We use VASP with PBEsol to calculate the net spin moment per atom and formation energy of 15 crystals of four elements. The table shows the results. The column for mean atomic mass needs no calculation, since the formula alone determines it.

| crystal | structure | mean atomic mass (u) | net moment per atom (μB) | formation energy (eV/atom) |
|---|---|---|---|---|
| CaMnC2O6 | R-3 | 21.5 | 0.5 | −1.917 |
| VW2MoO10 | Cm | 48.2 | 0.1 | −2.173 |
| Sm2VZnO6 | P4/mmm | 51.3 | 1.1 | −2.581 |
| Sc2MnFeO6 | R-3 | 29.7 | 0.7 | −2.493 |
| Hf3Ti2CrN6 | Pm | 63.9 | 0.2 | −1.699 |
| NaCr2AgF8 | Immm | 32.2 | 0.5 | −2.331 |
| CrNiBi2O6 | R3 | 62.5 | 0.4 | −1.365 |
| Ti2Al5Co2Rh5 | P4mm | 61.6 | 0.0 | −0.874 |
| Ca3CrReSe7 | I4mm | 75.9 | 0.3 | −0.795 |
| MnFeNi3Pd3 | Pmmm | 75.8 | 1.2 | −0.093 |
| CaMn2AlBi4 | P4mm | 126.6 | 0.0 | 0.019 |
| Mn2CdNiSb2 | R3m | 87.4 | 1.2 | 0.185 |
| Mn2GaCo4Si | P4/nmm | 55.4 | 1.1 | −0.379 |
| BaMoAs2O8 | C2/m | 42.6 | 0.2 | −1.795 |
| Sr2VFeO6 | P4/mmm | 37.8 | 0.3 | −2.528 |

Of all the crystals here, Mn2CdNiSb2 shows the highest formation energy, at 0.185 eV/atom, while Sm2VZnO6 shows the lowest formation energy, at −2.581 eV/atom. As a rule, the table shows a higher mean atomic mass for crystals whose formation energy is higher. CaMnC2O6 does not follow this trend. Its formation energy is higher than that of Sm2VZnO6 (−1.917 eV/atom against −2.581 eV/atom), but its mean atomic mass is lower (21.5 u against 51.3 u). We find a further exception in Mn2GaCo4Si and Hf3Ti2CrN6. Although Mn2GaCo4Si has the higher formation energy (−0.379 eV/atom for Mn2GaCo4Si, −1.699 eV/atom for Hf3Ti2CrN6), its mean atomic mass of 55.4 u is lower than the 63.9 u of Hf3Ti2CrN6. The mean formation energy is −2.122 eV/atom for the 7 crystals that contain oxygen, compared with −0.746 eV/atom for the rest of the table.